## Films that contain tin: surface energy relative to the bulk and H2, band gap and ionisation energy

Here are 7 films that contain tin, each with its surface energy relative to the bulk and H2, band gap and ionisation energy. The numbers come from calculations with PBE, run in VASP.

| crystal | crystal structure | film | surface energy against bulk and H2 (J/m²) | band gap (eV) | ionisation energy (eV) |
|---|---|---|---|---|---|
| Si2Ge3Sn(100) | I-4m2 | 8.2 Å, H-capped | 0.2 | 0.9 | 4.41 |
| Si2GeSn(11-20) | P3m1 | 6.2 Å, H-capped | 0.2 | 2.0 | 5.09 |
| Si4GeSn(11-20) | P3m1 | 4.0 Å, H-capped | 0.1 | 2.0 | 5.08 |
| Si3Sn(100) | Pmma | 4.0 Å, H-capped | 0.1 | 1.3 | 4.84 |
| GeSn(110) | zinc blende | 6.6 Å, H-capped | 0.4 | 0.8 | 4.67 |
| Si2Sn(010) | Imm2 | 12.4 Å, H-capped | 0.3 | 0.6 | 4.49 |
| SiGeSn2(110) | C2/m | 12.2 Å, H-capped | 0.4 | 0.8 | 4.75 |

The band gap and the surface energy relative to the bulk and H2 mostly pull in opposite directions. A larger band gap usually comes with a lower surface energy relative to the bulk and H2. Compare Si2GeSn(11-20) with Si3Sn(100). The band gap is 2.0 eV for Si2GeSn(11-20) and 1.3 eV for Si3Sn(100). The surface energy relative to the bulk and H2 is 0.2 J/m² for Si2GeSn(11-20) and 0.1 J/m² for Si3Sn(100). So Si2GeSn(11-20) has the larger band gap but the higher surface energy relative to the bulk and H2.